I calculated the maximum zone-centre phonon frequency without LO shift, volume per atom, formation energy and minimum optical phonon frequency of 8 crystals of space group F-43m with SevenNet-0, running SevenNet, and set out the values in the table below.

| crystal | max. phonon at Γ, no LO shift (cm⁻¹) | volume per atom (Å³) | formation energy (eV/atom) | min. optical phonon at Γ (cm⁻¹) |
|---|---|---|---|---|
| HfNbFe4 | 295 | 13.807 | -0.3018 | 99.15 |
| TaCoW2 | 133 | 15.302 | -0.1057 | 90.52 |
| MgAu4Sn | 202 | 20.558 | -0.1936 | -36.58 |
| CsLaTiNbO6 | 674 | 13.454 | -2.7052 | -171.69 |
| CaLaTiAlO6 | 819 | 11.366 | -3.2349 | -169.00 |
| TaNbMo4 | 269 | 17.358 | -0.1116 | 52.06 |
| BeFeCoSi | 440 | 9.726 | -0.5165 | 120.36 |
| SrCdCuPd | 134 | 21.438 | -0.2356 | 16.72 |

The highest maximum zone-centre phonon frequency without LO shift in the table belongs to CaLaTiAlO6 and the lowest to TaCoW2. On the whole, crystals with a higher formation energy have a lower maximum zone-centre phonon frequency without LO shift, although there are exceptions. A counterexample: TaNbMo4 (formation energy -0.1116 eV/atom, maximum zone-centre phonon frequency without LO shift 269 cm⁻¹) and SrCdCuPd (formation energy -0.2356 eV/atom, maximum zone-centre phonon frequency without LO shift 134 cm⁻¹). The formation energy of TaNbMo4 is higher, yet its maximum zone-centre phonon frequency without LO shift is higher.

I list imaginary phonon frequencies as negative numbers in the table. Any such value shows that the crystal, as given here, is not a stable structure.